### Crystals that contain hafnium compared by volume per atom and bulk modulus

For 9 crystals that contain hafnium, the volume per atom and bulk modulus were calculated with PET-OMat-S in UPET. The results are listed in the table below.

| crystal | structure | volume per atom (Å³) | bulk modulus (GPa) |
|---|---|---|---|
| BaHfSb2 | I4/mmm | 32.312 | 39.9 |
| HfVO4 | Pmc2_1 | 18.617 | 77.6 |
| Hf2AgSb3 | P-4m2 | 22.993 | 86.5 |
| ZrHfS | Imm2 | 19.914 | 121.1 |
| HfMoP2 | Imm2 | 16.153 | 170.0 |
| ZrHfTi2Mo8 | P3m1 | 17.550 | 188.2 |
| HfSi4GeN8 | I-4 | 10.963 | 210.6 |
| Sc2HfN3 | P-3m1 | 11.561 | 214.6 |
| HfV7N8 | P2/m | 9.204 | 269.7 |

HfV7N8 has the highest bulk modulus in the table (269.7 GPa). The lowest bulk modulus is found for BaHfSb2 (39.9 GPa). Crystals with a larger volume per atom tend to have a lower bulk modulus. Hf2AgSb3 and HfVO4 run against this tendency. Although the volume per atom of Hf2AgSb3 is larger, 22.993 Å³ as against 18.617 Å³, its bulk modulus (86.5 GPa) is higher than that of HfVO4 (77.6 GPa). The mean bulk modulus is 231.6 GPa for the 3 crystals that contain nitrogen and 113.9 GPa for all others.